### How films with (001) faces compare: surface energy and mean nearest-neighbour distance

The table lists 15 films with (001) faces. For each one it gives the surface energy and mean nearest-neighbour distance. All values were calculated with MACE-MPA-0 in MACE.

| crystal | crystal structure | film | surface energy (J/m²) | mean nearest-neighbour distance (Å) |
|---|---|---|---|---|
| ZrSiO4(001) | I4_1/a | 10.6 Å | 0.817 | 1.75 |
| AgReO4(001) | I4_1/a | 14.5 Å | 0.251 | 1.87 |
| CrB(001) | Cmcm | 4.3 Å | 3.707 | 1.94 |
| TiO2(001) | I4_1/amd | 12.1 Å | 0.963 | 1.95 |
| TaNO(001) | P2_1/c | 10.2 Å | 1.398 | 1.98 |
| ZrO2(001) | P2_1/c | 10.6 Å | 1.097 | 2.03 |
| Mo2C(001) | Pbcn | 5.2 Å | 3.110 | 2.03 |
| Zr2N(001) | rutile | 4.9 Å | 2.099 | 2.13 |
| TaNb2C3(001) | I4/mmm | 20.2 Å | 1.696 | 2.20 |
| HfN(001) | rock salt | 6.7 Å | 1.430 | 2.23 |
| Cr2MoSi6(001) | C222 | 12.9 Å | 1.692 | 2.48 |
| HfSi2(001) | Cmcm | 7.3 Å | 1.846 | 2.51 |
| Li2MnCoAs2(001) | P-4m2 | 12.4 Å | 0.324 | 2.52 |
| Al2Cu(001) | P2/m | 6.5 Å | 0.895 | 2.65 |
| InBi(001) | P4/nmm | 5.0 Å | 0.130 | 3.08 |

The surface energy and the mean nearest-neighbour distance show no clear link in this table. The surface energy ranges from 0.130 J/m² for InBi(001) up to 3.707 J/m² for CrB(001).